Volume per atom, maximum zone-centre phonon frequency without LO shift and density of crystals of the CsCl type

Below are the volume per atom, maximum zone-centre phonon frequency without LO shift and density of 8 crystals of the CsCl type. They come from CHGNet 0.3.0 calculations in the chgnet package. The mean atomic mass is not a calculated result. It follows from the formula.

| crystal | volume per atom (Å³) | mean atomic mass (u) | max. phonon at Γ, no LO shift (cm⁻¹) | density (g/cm³) |
|---|---|---|---|---|
| TiNi | 13.564 | 53.3 | 116.16 | 6.523 |
| FeCo | 11.388 | 57.4 | 192.72 | 8.368 |
| TiRh | 15.036 | 75.4 | 115.63 | 8.325 |
| ScAg | 20.420 | 76.4 | 102.66 | 6.214 |
| FeRh | 13.596 | 79.4 | 105.13 | 9.694 |
| InRh | 17.098 | 108.9 | 94.42 | 10.572 |
| ErZn | 22.103 | 116.3 | 94.44 | 8.739 |
| HfPb | 23.549 | 192.8 | 73.67 | 13.598 |

Maximum zone-centre phonon frequency without LO shift and volume per atom mostly run in opposite directions. A higher maximum zone-centre phonon frequency without LO shift usually comes with a smaller volume per atom. Compare TiRh with FeRh. The maximum zone-centre phonon frequency without LO shift of TiRh is higher, at 115.63 cm⁻¹ against 105.13 cm⁻¹. But its volume per atom is larger, at 15.036 Å³ against 13.596 Å³. The volume per atom ranges from 11.388 Å³ for FeCo to 23.549 Å³ for HfPb.